**Computed ionisation energy, electron affinity and surface energy of selected films that contain sulfur**

The table lists the ionisation energy, electron affinity and surface energy of 9 films that contain sulfur. All values were calculated with r2SCAN in the unnamed plane-wave code.

<table>
<tr><th>crystal</th><th>crystal structure</th><th>film</th><th>ionisation energy (eV)</th><th>electron affinity (eV)</th><th>surface energy (J/m²)</th></tr>
<tr><td>ScInS2(11-20)</td><td>P6_3/mmc</td><td>9.2 Å</td><td>4.327</td><td>3.0</td><td>0.625</td></tr>
<tr><td>Al2CS(11-20)</td><td>R3m</td><td>13.8 Å</td><td>4.794</td><td>3.6</td><td>1.277</td></tr>
<tr><td>Cd5Se4S(100)</td><td>Imm2</td><td>4.3 Å</td><td>6.028</td><td>3.7</td><td>0.324</td></tr>
<tr><td>AgGaS2(110)</td><td>I-42d</td><td>6.0 Å</td><td>6.188</td><td>3.8</td><td>0.479</td></tr>
<tr><td>KBiS2(10-10)</td><td>R-3m</td><td>3.6 Å</td><td>3.919</td><td>3.9</td><td>0.473</td></tr>
<tr><td>Li3AlGa2Se3S3(010)</td><td>Cm</td><td>16.5 Å</td><td>5.704</td><td>4.2</td><td>0.324</td></tr>
<tr><td>Ag2S(100)</td><td>P4_32_12</td><td>4.5 Å</td><td>5.101</td><td>4.3</td><td>0.428</td></tr>
<tr><td>Ag2GeTeS2(010)</td><td>Imm2</td><td>11.9 Å</td><td>5.141</td><td>4.6</td><td>0.267</td></tr>
<tr><td>PtS2(111)</td><td>Pa-3</td><td>10.1 Å</td><td>6.191</td><td>6.1</td><td>0.385</td></tr>
</table>

The surface energy ranges from 0.267 J/m² for Ag2GeTeS2(010) to 1.277 J/m² for Al2CS(11-20). Crystals with a larger electron affinity mostly have a lower surface energy. Compare Ag2S(100) with Cd5Se4S(100). Ag2S(100) has the larger electron affinity of the two, 4.3 eV against 3.7 eV. Its surface energy is still higher, 0.428 J/m² against 0.324 J/m². This pair is an exception.